Selenium-doped crystals that contain nitrogen: calculated substitution energy, distance to the site's neighbours and change in volume per atom

Listed below are 11 selenium-doped crystals that contain nitrogen with their substitution energy, distance to the site's neighbours and change in volume per atom, all calculated with PET-MAD-S 1.6 using UPET.

| crystal | crystal structure | defect | substitution energy (eV) | mean distance to neighbours (Å) | change in volume (%) |
|---|---|---|---|---|---|
| CuCSN | R3m | Se-doped, cell of 32 atoms | 0.6 | 1.816 | 1.7 |
| HfTaN2 | P-6m2 | Se-doped, cell of 36 atoms | 5.4 | 2.450 | 4.4 |
| Ga4As3N | P-43m | Se-doped, cell of 32 atoms | -0.5 | 2.537 | 0.6 |
| NbN | NiAs type | Se-doped, cell of 36 atoms | 5.1 | 2.436 | 3.7 |
| Ti6CN5 | C2/m | Se-doped, cell of 24 atoms | 4.8 | 2.390 | 5.9 |
| Ga3AsPN | P3m1 | Se-doped, cell of 24 atoms | -0.1 | 2.480 | 2.2 |
| AlInSbN | R3m | Se-doped, cell of 28 atoms | -1.7 | 2.565 | -1.1 |
| Ga4PN3 | P-43m | Se-doped, cell of 32 atoms | 0.0 | 2.334 | 0.8 |
| Ti2N | I4_1/amd | Se-doped, cell of 30 atoms | 4.8 | 2.346 | 4.9 |
| Nb2WCN2 | P3m1 | Se-doped, cell of 24 atoms | 3.5 | 2.412 | 4.8 |
| In3AsPN | P3m1 | Se-doped, cell of 24 atoms | -0.5 | 2.669 | 1.3 |

Among these crystals, the substitution energy is highest for Se-doped HfTaN2 (5.4 eV) and lowest for Se-doped AlInSbN (-1.7 eV). As a tendency, the substitution energy increases with the change in volume per atom.

Se-doped Ti6CN5 has a larger change in volume per atom than Se-doped HfTaN2, 5.9 % against 4.4 %. Its substitution energy is nevertheless lower, 4.8 eV against 5.4 eV. The 3 crystals that contain arsenic have a mean substitution energy of -0.4 eV. The others have a mean substitution energy of 2.8 eV.

The defects considered here are neutral. Defect energies are given for exchange of atoms with the pure elements.